Calculations with PET-MAD-S 1.6 in UPET 0.3.1 gave the shear modulus, longitudinal speed of sound and mean nearest-neighbour distance of 7 crystals of space group C2/m, which are collected in the table.

| crystal | shear modulus (GPa) | longitudinal speed of sound (km/s) | mean nearest-neighbour distance (Å) |
|---|---|---|---|
| ZrTi2SnS8 | 29.47 | 4.95 | 2.4670 |
| NaLi5Br2Cl4 | 17.88 | 4.56 | 2.5315 |
| W6Mo | 120.91 | 4.67 | 2.7406 |
| Nb2AlN3 | 145.10 | 8.08 | 2.0805 |
| AlGaS3 | 43.03 | 6.36 | 2.2946 |
| Zr8SiCN6 | 121.71 | 7.34 | 2.3030 |
| TaMoC2 | 133.57 | 6.22 | 2.1532 |

The highest shear modulus in the table is that of Nb2AlN3, at 145.10 GPa, and the lowest is that of NaLi5Br2Cl4, at 17.88 GPa. As a tendency, the crystals whose shear modulus is higher also show a higher longitudinal speed of sound. Compared with ZrTi2SnS8, W6Mo has a higher shear modulus, 120.91 GPa against 29.47 GPa. Its longitudinal speed of sound, however, is lower: 4.67 km/s against 4.95 km/s.